None of the numbers below were measured. The formation energy and mean nearest-neighbour distance of these 18 crystals of space group Cmmm were calculated with PBEsol in Quantum ESPRESSO 7.5. These calculations say nothing about whether each crystal can be made in practice. Some of them exist only on paper.

\begin{tabular}{lrr}
\hline
crystal & formation energy (eV/atom) & mean nearest-neighbour distance (Å) \\
\hline
Ti3GeO8 & -2.767 & 1.9201 \\
ZrGe2SnO8 & -2.082 & 1.9327 \\
V4CN3 & -1.044 & 2.0194 \\
ZrTi2Pb3O9 & -2.409 & 2.0880 \\
TiSO & -2.112 & 2.0942 \\
Ca4ZnCdN4 & -0.722 & 2.1115 \\
HfNb2Pb3O9 & -2.238 & 2.1832 \\
MgCd3O4 & -1.437 & 2.2480 \\
Zr6CN5 & -1.823 & 2.2749 \\
NbWS4 & -0.721 & 2.3793 \\
NiCu & 0.069 & 2.4182 \\
NiSi & -0.364 & 2.4267 \\
Ti3NbCo12 & -0.240 & 2.4861 \\
NbWSe4 & -0.382 & 2.5006 \\
Al8CoCuRh2Ru4 & -0.723 & 2.5290 \\
TiAl2 & -0.445 & 2.7081 \\
TiW & -0.026 & 2.7114 \\
NbAl & -0.297 & 2.7989 \\
\hline
\end{tabular}

Here mean nearest-neighbour distance and formation energy go hand in hand. Where the mean nearest-neighbour distance is larger, the formation energy is usually higher too. Not every crystal fits. TiAl2 has a mean nearest-neighbour distance of 2.7081 Å and NiCu one of 2.4182 Å, so the mean nearest-neighbour distance of TiAl2 is larger. Yet the formation energy of TiAl2 is lower: −0.445 eV/atom against 0.069 eV/atom.

Of all the crystals here, NiCu has the highest formation energy (0.069 eV/atom) and Ti3GeO8 the lowest (−2.767 eV/atom). The 6 crystals that contain oxygen have a mean formation energy of −2.174 eV/atom, compared with −0.560 eV/atom for the rest. ZrTi2Pb3O9 and Ca4ZnCdN4 have nearly the same mean nearest-neighbour distance, 2.0880 Å and 2.1115 Å, but clearly different formation energies: −2.409 eV/atom against −0.722 eV/atom.